Table of mean nearest-neighbour distances for crystals of two elements

The mean nearest-neighbour distances given here for 7 crystals of two elements came from SCAN calculations run in VASP 6.6.1. Mean atomic masses were taken from the formulas, not from the calculations.

```
crystal	structure	mean atomic mass (u)	mean nearest-neighbour distance (Å)
LaRu2	cubic Laves	113.68	2.86
YB6	Pm-3m	21.97	1.82
SiGe	Pmc2_1	50.36	2.38
Si5Ge3	P-43m	44.79	2.37
Si5Sn	P-3m1	43.19	2.39
Mg3As2	Pn-3m	44.55	2.66
LaMg2	cubic Laves	62.51	3.27
```

The largest mean nearest-neighbour distance in the table belonged to LaMg2 (3.27 Å), the smallest to YB6 (1.82 Å). In most pairs of crystals, the one with the higher mean atomic mass also had the larger mean nearest-neighbour distance. An example that did not follow was SiGe against Mg3As2. The mean atomic mass was 50.36 u for SiGe and 44.55 u for Mg3As2, yet the mean nearest-neighbour distance of SiGe (2.38 Å) was smaller than that of Mg3As2 (2.66 Å).